Computed densities of states near the Fermi level for crystals of space group P4/nmm

We calculated the densities of states near the Fermi level of 12 crystals of space group P4/nmm with LDA (VWN) in FLEUR MaX-R8.1. The table collects the results. The structures had been relaxed with PBEsol before these calculations. The column of mean atomic mass comes from the formula, not from the calculations.

| crystal | mean atomic mass (u) | DOS within 0.2 eV of the Fermi level (states/eV per atom) |
|---|---|---|
| LiFeP | 31 | 0.51 |
| NaFeAs | 51 | 0.53 |
| TiCu | 56 | 0.60 |
| CaZn2Ga2 | 62 | 0.33 |
| CaZn2Ge2 | 63 | 0.20 |
| NaZnSb | 70 | 0.12 |
| CeCoSi | 76 | 2.91 |
| LuS2 | 80 | 0.14 |
| NiAg2Sn | 98 | 0.42 |
| CaZn2Pb2 | 117 | 0.29 |
| CaMnBi2 | 128 | 0.39 |
| CsHfSb | 144 | 1.07 |

In this set, the mean atomic mass does not follow the density of states near the Fermi level in any clear way.